**Data memo: change in volume per atom and distance to the site's neighbours of point defects in crystals that contain selenium**

This table collects change in volume per atom and distance to the site's neighbours for 20 point defects in crystals that contain selenium, all obtained from r2SCAN+D3(BJ) calculations in VASP 6.6.1.

```
crystal,crystal structure,defect,change in volume (%),mean distance to neighbours (Å)
BiSbTe2Se,P2/m,12.5% I,1.745,3.22
NbWSe4,P-6m2,25% Bi,4.820,3.07
Bi4As2Se3,P-3m1,"Si-doped, cell of 36 atoms",-1.411,2.91
Pt4Te3Se5,P3m1,20% Bi,1.648,2.73
TiSn2Se6,P-3m1,12.5% In,0.110,2.72
GaIn3Se4,P3m1,"Hg-doped, cell of 32 atoms",0.055,2.71
TiPtTe2Se2,P-3m1,"Al-doped, cell of 24 atoms",1.105,2.70
ZrSnSe2S2,P3m1,25% Cl,-0.460,2.68
Zr2Sn2SeS7,P3m1,"In-doped, cell of 36 atoms",-0.213,2.62
Pt3SnSe6S2,P3m1,16.7% Cl,0.322,2.61
Ga4TeSe2S,P3m1,"Hg-doped, cell of 32 atoms",-0.145,2.58
TiSnSe4,P3m1,"As-doped, cell of 24 atoms",-1.268,2.56
Hf4TeSe7,P3m1,"P-doped, cell of 36 atoms",-1.336,2.53
Al2TeSe,P3m1,"Zn-doped, cell of 32 atoms",-1.654,2.51
W4Se5S3,Pm,25% Ta,1.604,2.51
GaIn3TeSe3,P3m1,16.7% Si,-1.952,2.49
Ta3MoSe8,Cm,6.25% P,-0.405,2.43
WMoSe2S2,P-6m2,"P-doped, cell of 24 atoms",-0.777,2.42
Mo4Se5S3,P3m1,20% P,-2.435,2.41
Ga2TeSe,P-6m2,"As-doped, cell of 32 atoms",-2.628,2.40
```

The distance to the site's neighbours ranges from 2.40 Å for As-doped Ga2TeSe to 3.22 Å for BiSbTe2Se with 12.5% I. The distance to the site's neighbours and the change in volume per atom tend to rise together. Where the distance to the site's neighbours is larger, the change in volume per atom is mostly larger. Compare Si-doped Bi4As2Se3 and W4Se5S3 with 25% Ta. The distance to the site's neighbours is 2.91 Å for Si-doped Bi4As2Se3 and 2.51 Å for W4Se5S3 with 25% Ta, and the change in volume per atom is −1.411 % for Si-doped Bi4As2Se3 and 1.604 % for W4Se5S3 with 25% Ta. The crystal with the larger distance to the site's neighbours thus has the smaller change in volume per atom, against the tendency.